# Calculated density, density of states near the Fermi level and volume per atom for crystals that contain arsenic

For 10 crystals that contain arsenic we calculated the density, density of states near the Fermi level and volume per atom with PBE, using Quantum ESPRESSO, and the results are collected in the following table. It is worth keeping in mind that such calculations cannot tell us whether each of these crystals can be made, and a few exist only on paper.

\begin{tabular}{lrrr}
\hline
crystal & density (g/cm³) & DOS within 0.2 eV of the Fermi level (states/eV per atom) & volume per atom (Å³) \\
\hline
AlGa2SbAs2N2 (P3m1) & 5.4 & 0.20 & 17.83 \\
Ga3InAs2N2 (Pm) & 5.7 & 0.13 & 18.15 \\
Ta4AsBr (P4mm) & 11.7 & 0.68 & 20.85 \\
In3AsN2 (P3m1) & 6.2 & 0.17 & 19.96 \\
LaY4As5 (R-3m) & 5.6 & 0.12 & 25.69 \\
SrNi2As2 (P4/nmm) & 6.7 & 0.65 & 17.68 \\
SbAs (P4/mmm) & 6.4 & 0.49 & 25.51 \\
SrAu2As2 (P4/nmm) & 9.2 & 0.40 & 22.82 \\
Ga2InAsN2 (I-4m2) & 5.9 & 0.13 & 16.75 \\
GaSb2AsP2 (P3m1) & 4.1 & 0.20 & 30.59 \\
\hline
\end{tabular}

Of the crystals in the table, Ta4AsBr has the highest density, at 11.7 g/cm³, and GaSb2AsP2 has the lowest density, at 4.1 g/cm³. As a rule of thumb for this table, the density of states near the Fermi level is higher in crystals whose density is higher. Ga3InAs2N2 and GaSb2AsP2 go against this. Although Ga3InAs2N2 has the higher density of the two, 5.7 g/cm³ against 4.1 g/cm³, its density of states near the Fermi level is lower, 0.13 states/eV per atom against 0.20 states/eV per atom.